### Mean nearest-neighbour distance, Poisson's ratio and density of states at the Fermi level of crystals that contain silver

For 10 crystals that contain silver, the mean nearest-neighbour distance, Poisson's ratio and density of states at the Fermi level were calculated with PBE in the unnamed code and are given in the table.

\begin{tabular}{lrrrr}
\hline
crystal & structure & mean nearest-neighbour distance (Å) & Poisson's ratio & DOS at the Fermi level (states/eV per atom) \\
\hline
Ag2O & CdI2 type & 2.339 & 0.39 & 0.7 \\
Ni2AgSn & Heusler & 2.682 & 0.40 & 0.6 \\
Al2CuAg & P2/m & 2.699 & 0.37 & 0.3 \\
CuAgPd2 & C2/m & 2.709 & 0.35 & 0.5 \\
Ag2Cl & CdI2 type & 2.796 & 0.39 & 0.2 \\
AgAuPd2 & C2/m & 2.848 & 0.35 & 0.6 \\
AgHgPd2 & C2/m & 2.850 & 0.38 & 0.5 \\
MgTiTlAg & F-43m & 2.946 & 0.32 & 0.7 \\
MgHfTlAg & F-43m & 3.010 & 0.33 & 0.3 \\
MgZrTlAg & F-43m & 3.020 & 0.34 & 0.4 \\
\hline
\end{tabular}

The mean nearest-neighbour distance mostly decreases as the Poisson's ratio increases. This does not hold for AgHgPd2 and CuAgPd2. The Poisson's ratio of AgHgPd2 is higher, 0.38 against 0.35, while its mean nearest-neighbour distance is larger, 2.850 Å against 2.709 Å. Along MgTiTlAg 0.32, MgZrTlAg 0.34, MgHfTlAg 0.33, where only one element changes down a group, the Poisson's ratio shows no steady trend.